# Data for crystals of space group C2/m: mean nearest-neighbour distance, density and band gap

I used CP2K 2026.2 with PBE+D3(BJ) to calculate the mean nearest-neighbour distance, density and band gap of 6 crystals of space group C2/m. The table collects the results. The mean atomic mass in the table is not a calculated result. It follows from the formula.

| crystal | mean atomic mass (u) | mean nearest-neighbour distance (Å) | density (g/cm³) | band gap (eV) |
|---|---|---|---|---|
| LiPH2O2 | 12 | 1.541 | 1.65 | 5.311 |
| Ca4SbPI2 | 71 | 2.984 | 3.78 | 1.119 |
| Ca4AsPI2 | 65 | 2.963 | 3.68 | 1.684 |
| BaCa3O4 | 40 | 2.402 | 4.19 | 2.917 |
| BaBiO3 | 79 | 2.298 | 7.62 | 0.000 |
| ZnSe3N | 63 | 2.046 | 5.33 | 0.000 |

Crystals with a larger band gap mostly have a lower density. One deviation concerns BaCa3O4 and Ca4SbPI2: with 2.917 eV against 1.119 eV, BaCa3O4 has the larger band gap, yet its density, 4.19 g/cm³, is higher than the 3.78 g/cm³ of Ca4SbPI2. A mean band gap of 2.743 eV is found for the 3 crystals that contain oxygen, against 0.934 eV for the remaining ones.